The table lists defect formation energy and density of states near the Fermi level for 14 hafnium vacancies, all calculated at the PBE level with VASP 6.6.1.

| crystal | crystal structure | defect | defect formation energy (eV) | DOS within 0.4 eV of the Fermi level (states/eV per atom) |
|---|---|---|---|---|
| HfN | I4/mmm | Hf vacancy, +0.75% biaxial strain in the (001) plane, cell of 31 atoms | -1.5 | 0.296 |
| HfNbN2 | P-6m2 | Hf vacancy, cell of 35 atoms | 1.3 | 0.288 |
| ZrHf4N5 | R-3m | Hf vacancy (site 1 of 2), cell of 29 atoms | 1.9 | 0.257 |
| HfTi3N4 | R-3m | Hf vacancy, cell of 31 atoms | 2.2 | 0.365 |
| Zr4Hf3Sn | Pmm2 | Hf vacancy (site 3 of 3), cell of 31 atoms | 2.5 | 1.115 |
| Zr2HfN3 | P2/m | Hf vacancy, cell of 23 atoms | 2.6 | 0.272 |
| HfCoNiSi2 | I-4m2 | Hf vacancy, cell of 24 atoms | 3.6 | 0.670 |
| Hf4CN3 | Cmmm | Hf vacancy (next to 2 C and 4 N), cell of 31 atoms | 3.6 | 0.219 |
| HfMoC | Pnma | Hf vacancy, cell of 23 atoms | 4.2 | 0.586 |
| HfWN2 | P-6 | Hf vacancy (6-fold site), cell of 35 atoms | 4.2 | 0.231 |
| Zr2Hf3C2N3 | Cm | Hf vacancy (site 1 of 3), cell of 29 atoms | 5.0 | 0.205 |
| Hf2InC | P6_3/mmc | Hf vacancy, cell of 31 atoms | 5.1 | 0.421 |
| Hf2Si2PI | P4mm | Hf vacancy (next to 4 P and 4 Si), cell of 23 atoms | 5.1 | 0.409 |
| Zr2HfCN2 | P3m1 | Hf vacancy, cell of 23 atoms | 5.2 | 0.191 |

Between the Hf vacancy in Zr2HfCN2 (0.191 states/eV per atom) and the Hf vacancy in Zr4Hf3Sn (1.115 states/eV per atom) lies the whole spread of density of states near the Fermi level in this table. Within this set, the defect formation energy cannot be read off from the density of states near the Fermi level. The 9 crystals that contain nitrogen have a mean density of states near the Fermi level of 0.258 states/eV per atom. The others average 0.640 states/eV per atom.